**Sheets that contain oxygen compared by mean nearest-neighbour distance, effective hole mass and ionisation energy**

The rows hold 9 sheets that contain oxygen. Their mean nearest-neighbour distance, effective hole mass and ionisation energy are calculated values, obtained with PBE+D3(BJ) in VASP.

| crystal | form | mean nearest-neighbour distance (Å) | hole mass (mₑ) | ionisation energy (eV) |
|---|---|---|---|---|
| LaIO | 2 layers | 2.7496 | 0.579 | 6.460 |
| Sb2Te2O | 2 layers | 2.5088 | 0.438 | 4.493 |
| PtO2 | single layer | 2.0473 | 2.825 | 6.998 |
| TeO2 | 2 layers | 1.9375 | 0.564 | 5.868 |
| LiIO4 | single layer | 1.8328 | 2.747 | 8.486 |
| ZrMo2O8 | 2 layers | 1.7908 | 5.287 | 8.823 |
| SI2O6 | 2 layers | 1.7196 | 0.841 | 7.280 |
| V2O5 | single layer | 1.7013 | 3.889 | 8.845 |
| Si3As2O9 | 2 layers | 1.6592 | 5.657 | 6.572 |

Where the ionisation energy is higher, the effective hole mass is mostly larger too. LiIO4 and Si3As2O9 go against this. LiIO4 has the higher ionisation energy (8.486 eV against 6.572 eV) but the smaller effective hole mass (2.747 mₑ against 5.657 mₑ).